Computed mean nearest-neighbour distance, band gap and surface energy of films that contain selenium

We calculated mean nearest-neighbour distance, band gap and surface energy for 12 films that contain selenium. The method was PBEsol, and the program was VASP.

```
crystal            crystal structure    film  mean nearest-neighbour distance (Å)  band gap (eV)  surface energy (J/m²)
Tl2BiSbSe4(010)                 C2/m   6.3 Å                               2.9012           0.00                   0.53
SnPb4Se3S2(11-20)               R-3m   8.5 Å                               2.7528           0.82                   0.35
TlMo3Se3(0001)                P6_3/m   6.7 Å                               2.6440           0.00                   1.02
Li2Se(111)              antifluorite  10.3 Å                               2.5462           3.18                   0.33
NiSe(10-10)                NiAs type  15.8 Å                               2.4374           0.00                   0.65
TlNi2Se2(101)                 I4/mmm   3.7 Å                               2.4334           0.00                   0.50
PdPtSe4(010)                  P2_1/c  11.6 Å                               2.4034           0.00                   0.74
Zn4CdSe5(11-20)                  R3m   4.0 Å                               2.3886           2.26                   0.31
Mg2Zn2SeS3(11-20)               P3m1   9.8 Å                               2.3438           2.50                   0.51
ZnCd2SeS2(100)                  Imm2   4.1 Å                               2.3416           2.19                   0.34
Zn2CdSeS2(11-20)                P3m1   7.9 Å                               2.3396           1.90                   0.32
PdSeS(010)                    P2_1/c  11.5 Å                               2.2627           0.00                   0.64
```

Of all entries, TlMo3Se3(0001) has the highest surface energy (1.02 J/m²). Zn4CdSe5(11-20) has the lowest (0.31 J/m²). Sorting by the band gap roughly sorts the crystals by the surface energy in reverse.

The tendency does not hold for Mg2Zn2SeS3(11-20) and Zn2CdSeS2(11-20). Mg2Zn2SeS3(11-20) has a larger band gap (2.50 eV vs. 1.90 eV). Its surface energy is nonetheless higher (0.51 J/m² vs. 0.32 J/m²). The mean surface energy is 0.32 J/m² among the 3 crystals that contain cadmium. It is 0.59 J/m² among the others.